Crystals of three elements: quasiparticle mass enhancement, maximum instantaneous d-shell moment and maximum lasting d-shell moment from calculation

Listed here are 14 crystals of three elements together with their quasiparticle mass enhancement, maximum instantaneous d-shell moment and maximum lasting d-shell moment, which were obtained from PBEsol+DMFT calculations in w2dynamics. Structural relaxation had been carried out separately with PBEsol, prior to the calculations reported here. The calculations assume a paramagnet at 600 K. As for the mean atomic mass, it is fixed by the formula and does not depend on the calculations.

| crystal | mass enhancement | mean atomic mass (u) | max. instantaneous moment of a d shell (μB) | max. lasting moment of a d shell (μB) |
|---|---|---|---|---|
| PdSnH6 (R-3) | 1.007 | 28.90 | 0.78 | 0.0 |
| HfAlPd2 (P4/mmm) | 1.008 | 104.58 | 0.74 | 0.0 |
| PdPtSe4 (P2_1/c) | 1.029 | 102.90 | 0.87 | 0.1 |
| NdCuO3 (cubic perovskite) | 1.292 | 51.16 | 0.94 | 0.1 |
| Al2GaCo3 (P4/mmm) | 1.415 | 50.08 | 1.34 | 0.2 |
| Mg2NiTe3 (P6_322) | 1.728 | 81.68 | 1.03 | 0.4 |
| Al2PtMo (P4/mmm) | 1.315 | 86.25 | 1.79 | 0.4 |
| Co3InN (Pm-3m) | 2.041 | 61.13 | 1.48 | 0.5 |
| VCuO2 (P6_3/mmc) | 1.969 | 36.62 | 1.81 | 0.7 |
| GaCo4Ni3 (P4/mmm) | 2.297 | 60.19 | 1.61 | 0.9 |
| Mn4SiGe3 (R3) | 2.170 | 58.22 | 2.12 | 0.9 |
| V2Zn3Al3 (C222) | 1.892 | 47.37 | 2.26 | 1.2 |
| FeRh2Te4 (P-1) | 2.340 | 110.29 | 1.95 | 1.2 |
| Mn3FeRu12 (Im-3m) | 2.045 | 89.59 | 2.53 | 1.5 |

With 2.340, FeRh2Te4 shows the largest quasiparticle mass enhancement in the table, while the smallest quasiparticle mass enhancement, 1.007, belongs to PdSnH6. Moving to entries with a larger quasiparticle mass enhancement, one usually finds that the maximum lasting d-shell moment is larger as well. Compared with V2Zn3Al3, Co3InN has a larger quasiparticle mass enhancement (2.041 vs. 1.892) and still a smaller maximum lasting d-shell moment (0.5 μB vs. 1.2 μB), contrary to the trend. The tendency is also broken by GaCo4Ni3 and Mn3FeRu12, since GaCo4Ni3, despite its larger quasiparticle mass enhancement (2.297, compared with 2.045 for Mn3FeRu12), has a maximum lasting d-shell moment of 0.9 μB, which is smaller than the 1.5 μB of Mn3FeRu12. On average, crystals that contain palladium (3 of them) show a quasiparticle mass enhancement of 1.015, and the others one of 1.864. The crystals Co3InN and Mn3FeRu12 have almost the same quasiparticle mass enhancement, 2.041 and 2.045, but clearly different values of maximum lasting d-shell moment, 0.5 μB and 1.5 μB.